### Point defects in crystals that contain silicon: change in volume per atom, maximum gap near the Fermi level and distance to the site's neighbours

Calculated values of change in volume per atom, maximum gap near the Fermi level and distance to the site's neighbours are reported here for 17 point defects in crystals that contain silicon. All calculations used HSE06 as implemented in the unnamed plane-wave code.

| crystal | crystal structure | defect | change in volume (%) | max. gap near the Fermi level (eV) | mean distance to neighbours (Å) |
|---|---|---|---|---|---|
| Sr3SiO | Imma | Ge-doped, cell of 40 atoms | 0.1 | 0.6 | 3.5748 |
| Ca3SiO | Imma | Bi-doped, cell of 40 atoms | 0.9 | 0.5 | 3.4206 |
| BaSi2 | Pnma | 3.12% F | -0.5 | 0.8 | 2.5818 |
| CdCu2SiS4 | Pmn2_1 | Ag-doped, cell of 32 atoms | -0.5 | 2.4 | 2.5494 |
| ZnCdSi2P4 | I-4 | Hg-doped, cell of 40 atoms | -0.1 | 2.1 | 2.5243 |
| MgCu2SiS4 | Pmn2_1 | Sb-doped, cell of 32 atoms | 3.3 | 1.3 | 2.4886 |
| CdSiP2 | I-42d | 25% Zn | -2.5 | 2.0 | 2.4400 |
| Si2N2O | Cmc2_1 | 8.33% Sb | 1.9 | 2.9 | 2.4261 |
| Cu2HgSiTe4 | I-42m | As-doped, cell of 32 atoms | -1.6 | 0.8 | 2.4249 |
| MgSiN2 | Pna2_1 | 6.25% Sb | 1.9 | 1.5 | 2.3844 |
| Ba3SiO5 | I4/mcm | Se-doped, cell of 36 atoms | 6.1 | 5.0 | 2.2355 |
| SiC | R3m | 14.3% Sb | 6.8 | 1.4 | 2.1286 |
| CaSiO3 | cubic perovskite | S-doped, cell of 40 atoms | 4.6 | 4.3 | 2.0946 |
| Y2Si2O7 | P2_1/m | Bi-doped, cell of 44 atoms | 2.1 | 3.4 | 2.0698 |
| ZnSiN2 | Pna2_1 | Sb-doped, cell of 32 atoms | 4.0 | 2.5 | 2.0422 |
| In2Si2O7 | Fd-3m | Sb-doped, cell of 44 atoms | 4.2 | 3.2 | 1.9573 |
| SiO2 | rutile | 12.5% Se | 5.8 | 4.3 | 1.9511 |

The largest distance to the site's neighbours in the table belongs to Ge-doped Sr3SiO (3.5748 Å), the smallest to SiO2 with 12.5% Se (1.9511 Å). The data show a tendency for distance to the site's neighbours to decrease as maximum gap near the Fermi level increases: entries with a larger maximum gap near the Fermi level mostly have a smaller distance to the site's neighbours. Ag-doped CdCu2SiS4 and As-doped Cu2HgSiTe4 do not follow this tendency. Ag-doped CdCu2SiS4 has the larger maximum gap near the Fermi level (2.4 eV against 0.8 eV), but its distance to the site's neighbours is larger (2.5494 Å against 2.4249 Å).